## Computed maximum lasting d-shell moment and quasiparticle mass enhancement of crystals that contain molybdenum

Calculated maximum lasting d-shell moment and quasiparticle mass enhancement are given here for 11 crystals that contain molybdenum. The method is PBEsol+DMFT, and the program is w2dynamics 1.1.5 on the bands of Quantum ESPRESSO 7.5. These calculations start from structures relaxed with r2SCAN+rVV10. The DMFT results are for the paramagnetic state at 600 K. No calculation enters the mean atomic mass. It is fixed by the composition.

```
crystal,structure,max. lasting moment of a d shell (μB),mean atomic mass (u),mass enhancement
Pt2MoTe3Se3,P3m1,1.00,122.9,1.767
MoSnS4,P2/m,0.44,57.1,1.254
MoTe2,CdI2 type,0.14,117.0,1.166
TiMoTe2S2,P3m1,0.17,77.2,1.151
TiMoTe2S2,P-6m2,0.21,77.2,1.123
MoSe2,CdI2 type,0.13,84.6,1.119
TiMoTe4,P-6m2,0.10,109.0,1.114
TiMoSe2S2,P3m1,0.06,61.0,1.093
Mo2Te2SeS,P3m1,0.09,93.0,1.077
ZrMoTe2S2,P-6m2,0.09,84.4,1.019
MoSnTe4,P-6m2,0.06,120.8,1.008
```

The quasiparticle mass enhancement is largest for Pt2MoTe3Se3 (1.767). It is smallest for MoSnTe4 (1.008). Where the maximum lasting d-shell moment is larger, the quasiparticle mass enhancement is usually larger too. Compare TiMoTe2S2 (P-6m2) with MoTe2. The maximum lasting d-shell moment of TiMoTe2S2 (P-6m2) is larger: 0.21 μB against 0.14 μB. The quasiparticle mass enhancement of TiMoTe2S2 (P-6m2) is smaller: 1.123 against 1.166.